**The distance to the site's neighbours and change in volume per atom of point defects in crystals that contain germanium**

Calculations with GFN1-xTB in tblite 0.8.0 have given us the distance to the site's neighbours and change in volume per atom of 19 point defects in crystals that contain germanium, which are set out in the table below.

| crystal | crystal structure | defect | mean distance to neighbours (Å) | change in volume (%) |
|---|---|---|---|---|
| Ge3Sn2 | Cm | 8.33% Sb | 2.81 | 1.612 |
| SiGe4Sn3 | P3m1 | 6.25% Sb | 2.75 | 1.068 |
| SiGe2Sn3 | P3m1 | Bi-doped, cell of 24 atoms | 2.74 | 1.245 |
| Si3Ge4Sn | Amm2 | 6.25% Sb, +2.4% biaxial strain in the (001) plane | 2.70 | 0.214 |
| Ge7Sn | R3m | Sb-doped, cell of 32 atoms | 2.68 | 0.974 |
| Ge3Sn | P3m1 | 25% Sb | 2.65 | -0.014 |
| SiGe | Imm2 | Sb-doped, −1% biaxial strain in the (001) plane, cell of 32 atoms | 2.63 | 0.826 |
| Si2GeSn | P-4m2 | Sb-doped, +2% biaxial strain in the (001) plane, cell of 32 atoms | 2.62 | -0.302 |
| GeSn | P3m1 | P-doped, cell of 24 atoms | 2.58 | -0.411 |
| Ge | diamond | 1.85% As | 2.58 | 0.156 |
| SiGe5Sn2 | P3m1 | 20% Ga | 2.56 | 0.974 |
| Si4GeSn | P3m1 | As-doped, cell of 24 atoms | 2.50 | -0.431 |
| Si3Ge5Sn2 | R3m | 16.7% Ga | 2.50 | -0.740 |
| Si5Ge3 | Cm | 8.33% Al | 2.49 | 0.625 |
| SiGe3 | Cm | Al-doped, cell of 32 atoms | 2.49 | 0.585 |
| Si2Ge3Sn | P3m1 | 16.7% P | 2.48 | -2.485 |
| Si3Ge | R3m | 2.08% Ga, +1% biaxial strain in the (0001) plane | 2.48 | 0.423 |
| SiGeSn | P-3m1 | 25% P | 2.43 | -1.504 |
| Si2Ge3 | R3m | 16.7% P | 2.41 | -2.139 |

Among these crystals, Ge3Sn2 with 8.33% Sb has the largest distance to the site's neighbours, at 2.81 Å, while Si2Ge3 with 16.7% P has the smallest, at 2.41 Å. The table suggests that a larger distance to the site's neighbours goes, more often than not, with a larger change in volume per atom. Against this trend, Sb-doped Si2GeSn combines a larger distance to the site's neighbours than Si5Ge3 with 8.33% Al (2.62 Å versus 2.49 Å) with a change in volume per atom that is smaller (-0.302 % versus 0.625 %). The comparison of Si3Ge4Sn with 6.25% Sb with SiGe5Sn2 with 20% Ga also runs against the trend, since Si3Ge4Sn with 6.25% Sb reaches a larger distance to the site's neighbours (2.70 Å versus 2.56 Å) but its change in volume per atom (0.214 %) is smaller than that of SiGe5Sn2 with 20% Ga (0.974 %). The 14 crystals that contain silicon have a mean distance to the site's neighbours of 2.56 Å, against 2.66 Å for the remaining ones. Al-doped SiGe3 and Si2Ge3Sn with 16.7% P have almost the same distance to the site's neighbours (2.49 Å and 2.48 Å), yet their change in volume per atom differs clearly, at 0.585 % and -2.485 %.